### Crystals that contain gallium compared by band gaps

The table below lists the band gaps of 11 crystals that contain gallium, calculated with PBEsol in GPAW. The structures used here come from an earlier relaxation with PBE. The mean atomic mass needs no calculation, since the formula alone fixes it.

| crystal | mean atomic mass (u) | band gap (eV) |
|---|---|---|
| GaInTe2 (I222) | 109.94 | 0.000 |
| AlGaBiSb (Pmm2) | 106.86 | 0.000 |
| MnGaNiPt (F-43m) | 94.61 | 0.000 |
| Ga8As7P (Cm) | 69.58 | 0.304 |
| AlGaSbP (P3m1) | 62.36 | 0.000 |
| Li4Y3GaSe8 (R3m) | 62.25 | 0.589 |
| Al4GaAs5 (Imm2) | 55.23 | 1.336 |
| ZnGa2PbO6 (P-6m2) | 50.80 | 0.000 |
| Al3Ga2As3P2 (Imm2) | 50.71 | 1.295 |
| AlGa2InO6 (P-3m1) | 37.72 | 1.903 |
| Zn2Al3GaO8 (Cm) | 29.24 | 2.117 |

As a rule, the band gap goes down as the mean atomic mass goes up, though not in every case. It does not hold for Ga8As7P and ZnGa2PbO6. Here the crystal with the higher mean atomic mass, Ga8As7P (69.58 u against 50.80 u), is also the one whose band gap is larger (0.304 eV against 0.000 eV).

Measured band gaps are usually larger than those calculated with PBEsol.